# Formation energy and mean nearest-neighbour distance of crystals of space group Pmm2 that contain germanium

This table brings together 19 crystals of space group Pmm2 that contain germanium and their formation energy and mean nearest-neighbour distance. The numbers come from r2SCAN calculations run in VASP.

| crystal | formation energy (eV/atom) | mean nearest-neighbour distance (Å) |
|---|---|---|
| La2Pt2SiGe | −1.2464 | 2.707 |
| ZrTaSiGe | −0.3408 | 2.662 |
| Ge5Sn3 | 0.0634 | 2.560 |
| ZrWSiGe | −0.1588 | 2.560 |
| WMoSiGe | −0.0140 | 2.529 |
| Pd8SiGe3 | −0.4006 | 2.502 |
| ZrSi3Ge4 | 0.1856 | 2.443 |
| Si3Ge4Sn | 0.0531 | 2.426 |
| SiGe | 0.0110 | 2.383 |
| NiPdSiGe | −0.2752 | 2.371 |
| CoNiSiGe | −0.1728 | 2.349 |
| Si2Ge3Sn2C | 0.2647 | 2.249 |
| Si2Ge3SnPbC | 0.3426 | 2.238 |
| Ba2HgGeO5 | −1.8780 | 2.122 |
| Ba2CdGeO5 | −2.0648 | 2.115 |
| Ba2ZnGeO5 | −2.2121 | 2.036 |
| Si6GeC5 | −0.0783 | 1.930 |
| HfTi2GeO8 | −2.9518 | 1.890 |
| GeSiC2 | 0.6995 | 1.779 |

In this table, the formation energy and the mean nearest-neighbour distance show no clear relation to each other. No crystal here goes above the mean nearest-neighbour distance of La2Pt2SiGe, which is 2.707 Å, or below that of GeSiC2, which is 1.779 Å. With only one element changing down its group, the mean nearest-neighbour distance climbs steadily: Ba2ZnGeO5 2.036 Å, Ba2CdGeO5 2.115 Å, Ba2HgGeO5 2.122 Å.